## Computed maximum atomic spin moment, density and volume per atom across a set of crystals that contain manganese

This table reports the maximum atomic spin moment, density and volume per atom of 12 crystals that contain manganese, calculated with LDA using the unnamed plane-wave code. Mean atomic masses were obtained from the formulas and are not outputs of the calculations.

```
crystal        structure  max. spin moment of an atom (μB)  mean atomic mass (u)  density (g/cm³)  volume per atom (Å³)
MnPt3         Cu3Au type                               3.6                 160.0             18.8                14.173
MnPt           CsCl type                               3.7                 125.0             14.8                14.057
LaMnGe            P4/nmm                               1.5                  88.8              7.5                19.700
La4Mn3Co5Ge4         R3m                               1.7                  81.6              7.7                17.584
LaMnCoGe             R3m                               2.0                  81.4              7.6                17.882
MnRuGe          P6_3/mmc                               2.4                  76.2              9.9                12.799
La2Mn3AuSi4        P-4m2                               2.4                  75.2              7.5                16.712
MnCoGe          P6_3/mmc                               2.2                  62.2              9.2                11.281
MnNiSi          P6_3/mmc                               1.8                  47.2              7.4                10.658
MnRhP4              P2/m                               0.1                  47.0              5.9                13.224
MnB2              P6/mmm                               1.9                  25.5              5.9                 7.173
MnBe3         Cu3Au type                               0.8                  20.5              4.2                 8.064
```

With 3.7 μB, MnPt shows the largest maximum atomic spin moment in the table, while the smallest maximum atomic spin moment, 0.1 μB, belongs to MnRhP4. Crystals with a larger maximum atomic spin moment tend to have a higher density as well. This does not hold for MnB2 compared with LaMnGe. With a larger maximum atomic spin moment, 1.9 μB versus 1.5 μB, MnB2 nonetheless has a lower density, 5.9 g/cm³ versus 7.5 g/cm³. The tendency is also broken by La2Mn3AuSi4 and La4Mn3Co5Ge4, since La2Mn3AuSi4, despite its larger maximum atomic spin moment (2.4 μB, compared with 1.7 μB for La4Mn3Co5Ge4), has a density of 7.5 g/cm³, which is lower than the 7.7 g/cm³ of La4Mn3Co5Ge4.